All 14 single layers in the table were run through SevenNet with SevenNet-0 to obtain their mean nearest-neighbour distance and in-plane Young's modulus.

| crystal | mean nearest-neighbour distance (Å) | in-plane Young's modulus (N/m) |
|---|---|---|
| BiSbTe2S | 2.9487 | 25.4 |
| PbSe | 2.8376 | 35.5 |
| NbTe2 | 2.8108 | 26.6 |
| BiCl3 | 2.7525 | 6.6 |
| SnSe2 | 2.7430 | 33.6 |
| SnSe | 2.7354 | 32.6 |
| GaTe | 2.5816 | 47.8 |
| GaSe | 2.4829 | 51.8 |
| PtSeS | 2.4592 | 27.2 |
| MoS2 | 2.4173 | 83.0 |
| GaS | 2.3637 | 50.8 |
| Ge3SnC4 | 1.9266 | 89.0 |
| LiBrO4 | 1.7211 | 18.2 |
| LiClO4 | 1.5591 | 21.1 |

Knowing the mean nearest-neighbour distance of a crystal here says little about its in-plane Young's modulus. Of all entries, BiSbTe2S comes out with the largest mean nearest-neighbour distance (2.9487 Å) and LiClO4 with the smallest mean nearest-neighbour distance (1.5591 Å).